The table below gives the volume per atom and density of 7 crystals of space group P4/nmm that contain arsenic, which I calculated with PET-OMat-S in UPET 0.3.1. Note on the table: the mean atomic mass is taken from the formula and is not a calculated quantity.

| crystal | mean atomic mass (u) | volume per atom (Å³) | density (g/cm³) |
|---|---|---|---|
| MnAuAs | 108.94 | 18.1 | 10.013 |
| Cu2As | 67.34 | 14.3 | 7.811 |
| LaFeAsO | 71.42 | 16.9 | 7.014 |
| MnCoAs | 62.93 | 13.3 | 7.842 |
| MnAgAs | 79.24 | 17.5 | 7.530 |
| MnCuAs | 64.47 | 14.4 | 7.426 |
| SmCoAsF | 75.80 | 15.7 | 8.028 |

As a rule, a higher mean atomic mass goes with a larger volume per atom in this table, with some exceptions. Cu2As and MnCuAs go against this: Cu2As has the higher mean atomic mass of the two (67.34 u against 64.47 u), yet its volume per atom is smaller (14.3 Å³ against 14.4 Å³). I find the largest value of volume per atom for MnAuAs, 18.1 Å³, and the smallest for MnCoAs, 13.3 Å³.